**Point defects in crystals that contain selenium and their calculated change in volume per atom and distance to the site's neighbours**

The table below lists the change in volume per atom and distance to the site's neighbours of 9 point defects in crystals that contain selenium, all calculated with rVV10 in the unnamed plane-wave code.

| crystal | crystal structure | defect | change in volume (%) | mean distance to neighbours (Å) |
|---|---|---|---|---|
| InSe | P-6m2 | C-doped, cell of 32 atoms | −2.40 | 2.200 |
| WMoSe4 | P-6m2 | Fe-doped, cell of 24 atoms | −0.25 | 2.504 |
| NbSe2 | P6_3/mmc | Ta-doped, cell of 24 atoms | −0.03 | 2.628 |
| Pt3SnSe4S4 | P2/m | 12.5% Cl | 1.42 | 2.655 |
| MoSe2 | P6_3/mmc | 12.5% Au | 2.04 | 2.719 |
| PtSe2 | CdI2 type | Lu-doped, cell of 27 atoms | 6.11 | 2.767 |
| Sn2TeSeS2 | Cm | As-doped, cell of 24 atoms | 0.19 | 2.778 |
| NbMoTe2Se2 | P-6m2 | Sb-doped, cell of 24 atoms | 3.69 | 2.830 |
| Pt5Se8S2 | Cm | Bi-doped, cell of 30 atoms | 3.17 | 2.851 |

On the whole, crystals with a larger distance to the site's neighbours also tend to have a larger change in volume per atom, although the trend is not without exceptions. As-doped Sn2TeSeS2 and MoSe2 with 12.5% Au go against this tendency: with a distance to the site's neighbours of 2.778 Å, As-doped Sn2TeSeS2 exceeds MoSe2 with 12.5% Au (2.719 Å) in this respect, yet its change in volume per atom, 0.19 %, is smaller than that of MoSe2 with 12.5% Au, 2.04 %.